# Calculated distance to the site's neighbours, density of states near the Fermi level and change in volume per atom of point defects in crystals that contain bismuth

The following entries cover 8 point defects in crystals that contain bismuth. Their distance to the site's neighbours, density of states near the Fermi level and change in volume per atom are calculated values, obtained with PBE in Quantum ESPRESSO 7.5.

```
crystal     crystal structure                                             defect  mean distance to neighbours (Å)  DOS within 0.4 eV of the Fermi level (states/eV per atom)  change in volume (%)
Bi                       R-3m                                           12.5% Sn                           3.1060                                                       0.40                −2.636
InBi                   P4/nmm  12.5% Sn, +0.5% biaxial strain in the (001) plane                           3.2338                                                       0.43                −1.330
In2BiSb                  P4mm                                             25% Sn                           3.2375                                                       0.42                −0.895
Mn2BiSb                 P-6m2                                           12.5% Pb                           2.8329                                                       0.56                −0.457
Rb2Sc2Bi2S             I4/mmm                         Sb-doped, cell of 35 atoms                           3.1076                                                       0.28                −0.392
CuAuSnBi                 P3m1                         Sb-doped, cell of 36 atoms                           2.8744                                                       0.39                 0.126
Ga2InBi3                 P3m1                                           12.5% Sn                           2.9917                                                       0.19                 2.300
GaBi                   P4/nmm                                             25% Cd                           3.2079                                                       0.47                 2.351
```

Across the table, the change in volume per atom does not follow the density of states near the Fermi level in any evident way. The density of states near the Fermi level is highest for Mn2BiSb with 12.5% Pb and lowest for Ga2InBi3 with 12.5% Sn, the two values being 0.56 states/eV per atom and 0.19 states/eV per atom.